### Crystals that contain mercury: Young's modulus, density, elastic constant C44 and longitudinal speed of sound

Calculations with PET-MAD-S 1.6+D3(BJ) in UPET gave the Young's modulus, density, elastic constant C44 and longitudinal speed of sound of 8 crystals that contain mercury. The table below shows the results.

```json
[
  {"crystal": "Cu2HgSiS4", "structure": "I-42m", "Young's modulus (GPa)": 75, "density (g/cm³)": 5.33, "C44 (GPa)": 36.6, "longitudinal speed of sound (km/s)": 4.66},
  {"crystal": "Hg2SeS", "structure": "P-4m2", "Young's modulus (GPa)": 34, "density (g/cm³)": 7.75, "C44 (GPa)": 19.3, "longitudinal speed of sound (km/s)": 2.99},
  {"crystal": "HgS", "structure": "zinc blende", "Young's modulus (GPa)": 30, "density (g/cm³)": 7.51, "C44 (GPa)": 17.4, "longitudinal speed of sound (km/s)": 3.06},
  {"crystal": "ZnHgTeSe", "structure": "R3m", "Young's modulus (GPa)": 46, "density (g/cm³)": 6.92, "C44 (GPa)": 16.4, "longitudinal speed of sound (km/s)": 3.20},
  {"crystal": "Zn2CdHgS4", "structure": "R3m", "Young's modulus (GPa)": 55, "density (g/cm³)": 5.36, "C44 (GPa)": 16.0, "longitudinal speed of sound (km/s)": 4.17},
  {"crystal": "MgHgTeSe", "structure": "R3m", "Young's modulus (GPa)": 39, "density (g/cm³)": 5.86, "C44 (GPa)": 13.7, "longitudinal speed of sound (km/s)": 3.26},
  {"crystal": "Cd4HgTe3Se2", "structure": "R3m", "Young's modulus (GPa)": 36, "density (g/cm³)": 6.15, "C44 (GPa)": 11.6, "longitudinal speed of sound (km/s)": 3.14},
  {"crystal": "Cd3Hg2Te5", "structure": "R3m", "Young's modulus (GPa)": 28, "density (g/cm³)": 6.60, "C44 (GPa)": 8.5, "longitudinal speed of sound (km/s)": 2.86}
]
```

The Young's modulus ranges from 28 GPa for Cd3Hg2Te5 to 75 GPa for Cu2HgSiS4. Most crystals with a higher longitudinal speed of sound also show a higher Young's modulus. The tendency does not hold for HgS and Hg2SeS. The longitudinal speed of sound of HgS is higher: 3.06 km/s against 2.99 km/s. But its Young's modulus is lower: 30 GPa against 34 GPa.